## Calculated density of states near the Fermi level and work function of films with (001) faces

Values of density of states near the Fermi level and work function are given for 17 films with (001) faces. All were calculated with RPBE in GPAW 26.7.0. All structures had been relaxed with PBE before these calculations.

```
crystal	crystal structure	film	DOS within 0.2 eV of the Fermi level (states/eV per atom)	work function (eV)
CuF2(001)	P2_1/c	11.7 Å	0.729	7.102
Fe2NiPt3(001)	P2/m	13.2 Å	1.002	4.952
Nb4AlTe8(001)	F-43m	16.9 Å	0.529	4.715
PtSi(001)	Pnma	14.9 Å	0.354	4.651
NiSi(001)	Pnma	14.1 Å	0.429	4.427
Co2Cu(001)	C2/m	11.3 Å	0.949	4.314
Al9Ir2(001)	P2_1/c	4.4 Å	0.498	4.300
WSiGe(001)	Cmcm	11.6 Å	0.614	4.263
ZrTa2Si6(001)	C222	20.1 Å	0.383	3.991
HfC(001)	rock salt	14.0 Å	0.145	3.960
Co5Cu2(001)	–	12 Å, Cu at the surface	1.020	3.940
YBi(001)	rock salt	12.7 Å	0.126	3.862
MgPb(001)	C2/m	21.4 Å	0.433	3.777
Co(001)	–	12 Å, Co at the surface	1.196	3.683
TiCoSi(001)	Pnma	10.4 Å	1.078	3.605
Li3Mg2(001)	C2/m	8.9 Å	0.499	3.013
TiN(001)	rock salt	6.4 Å	0.414	2.724
```

Across the table, the density of states near the Fermi level ranges from 0.126 states/eV per atom for YBi(001) to 1.196 states/eV per atom for Co(001). Sorting the entries by density of states near the Fermi level does not bring the work function into any clear order. Splitting the table into the 4 crystals that contain cobalt and the rest gives a mean density of states near the Fermi level of 1.061 states/eV per atom for the first group and 0.473 states/eV per atom for the second.